### Computed maximum gap near the Fermi level, maximum shift of a host atom and outward shift of the neighbours for mercury vacancies

The table lists the maximum gap near the Fermi level, maximum shift of a host atom and outward shift of the neighbours of 7 mercury vacancies, which we calculate with r2SCAN in the unnamed code.

| crystal | crystal structure | defect | max. gap near the Fermi level (eV) | max. shift of a host atom (Å) | mean outward shift of neighbours (Å) |
|---|---|---|---|---|---|
| CdHgTeS | P-4m2 | Hg vacancy, cell of 31 atoms | 0.616 | 0.953 | −0.22 |
| HgCdTe2 | Cm | Hg vacancy (site 2 of 3), cell of 35 atoms | 0.560 | 0.285 | −0.27 |
| Cd3HgTe2SeS | Cm | Hg vacancy, cell of 31 atoms | 0.758 | 0.415 | −0.22 |
| ZnHg2Te3 | Cm | Hg vacancy (site 4 of 4), cell of 23 atoms | 0.489 | 0.285 | −0.25 |
| Zn3CdHg3Te7 | R3m | Hg vacancy (site 3 of 3), cell of 41 atoms | 0.366 | 0.332 | −0.30 |
| HgP4 | P2_1/c | Hg vacancy, cell of 39 atoms | 0.915 | 0.566 | −0.22 |
| AgHgAsS3 | Cc | Hg vacancy, cell of 35 atoms | 1.609 | 0.612 | 0.10 |

The maximum gap near the Fermi level mostly increases along with the outward shift of the neighbours: a larger outward shift of the neighbours usually comes with a larger maximum gap near the Fermi level. Compared with the Hg vacancy in HgCdTe2, the Hg vacancy in ZnHg2Te3 has a larger outward shift of the neighbours (−0.25 Å against −0.27 Å) but a smaller maximum gap near the Fermi level (0.489 eV against 0.560 eV), contrary to the trend.

The 4 crystals that contain cadmium have a mean maximum gap near the Fermi level of 0.575 eV, and the others one of 1.004 eV. With 1.609 eV, the Hg vacancy in AgHgAsS3 tops the table in maximum gap near the Fermi level, and the Hg vacancy in Zn3CdHg3Te7 comes last with 0.366 eV.